# Table of effective electron mass, minimum direct gap and effective hole mass for crystals of space group P3m1

We calculated the effective electron mass, minimum direct gap and effective hole mass of 7 crystals of space group P3m1 with rSCAN. The calculations were run in VASP 6.6.1. The results are in the table. The structures used here come from an earlier relaxation with r2SCAN. We did not calculate the mean atomic mass. It comes directly from the formula of each crystal.

```
crystal      electron mass (mₑ)  minimum direct gap (eV)  mean atomic mass (u)  hole mass (mₑ)
AlGaInAs3                   0.1                      0.6                 72.72            0.13
AlGaIn6N8                   0.1                      0.7                 56.11            0.26
AlIn2AsP2                   0.1                      1.4                 65.58            0.21
Al3Ga3Sb5As                 0.1                      0.4                 81.15            0.15
Mg5Hg3SeS7                  0.2                      0.9                 64.17            0.47
Al3Ga3AsP5                  0.3                      1.8                 43.33            0.35
LaLuO3                      1.2                      4.8                 72.38            1.23
```

Crystals with a larger effective electron mass mostly have a larger minimum direct gap as well. This is a trend, not a strict rule. Mg5Hg3SeS7 does not fit the trend when compared with AlIn2AsP2. It has the larger effective electron mass of the two (0.2 mₑ and 0.1 mₑ). However, its minimum direct gap is smaller (0.9 eV and 1.4 eV). In the table, the minimum direct gap ranges from 0.4 eV for Al3Ga3Sb5As to 4.8 eV for LaLuO3. So LaLuO3 has the largest minimum direct gap and Al3Ga3Sb5As the smallest minimum direct gap.